Calculated longitudinal speed of sound and density of crystals that contain sulfur

For 9 crystals that contain sulfur, the longitudinal speed of sound and density were calculated with PBEsol in CP2K, and the results are collected in the following table.

| crystal | longitudinal speed of sound (km/s) | density (g/cm³) |
|---|---|---|
| Ca4SO3 (Pm-3m) | 7.461 | 3.029 |
| PdS (P4_2/mmc) | 4.784 | 6.156 |
| CdS (wurtzite) | 4.193 | 4.784 |
| CdPb2S3 (P-3m1) | 3.760 | 7.056 |
| Cd2HgSeS2 (Imm2) | 3.637 | 5.945 |
| Pb4SeS3 (Pm-3m) | 3.572 | 7.531 |
| Cd3TeSeS (P3m1) | 3.531 | 5.380 |
| Pb4Se3S (Pm-3m) | 3.418 | 7.846 |
| Hg4Se3S (P3m1) | 2.983 | 7.777 |

At one end of the range lies Ca4SO3, with a longitudinal speed of sound of 7.461 km/s, and at the other end lies Hg4Se3S, with a longitudinal speed of sound of 2.983 km/s. As a rule, though not without exceptions, the crystals with the higher densities are those with the lower longitudinal speeds of sound. An exception is provided by CdPb2S3 and Cd3TeSeS. The density is higher for CdPb2S3, at 7.056 g/cm³ compared with 5.380 g/cm³, yet the longitudinal speed of sound of CdPb2S3 is higher, at 3.760 km/s compared with 3.531 km/s. Averaged over the 5 crystals that contain selenium, the longitudinal speed of sound amounts to 3.428 km/s. For the rest of the table the corresponding mean is 5.050 km/s.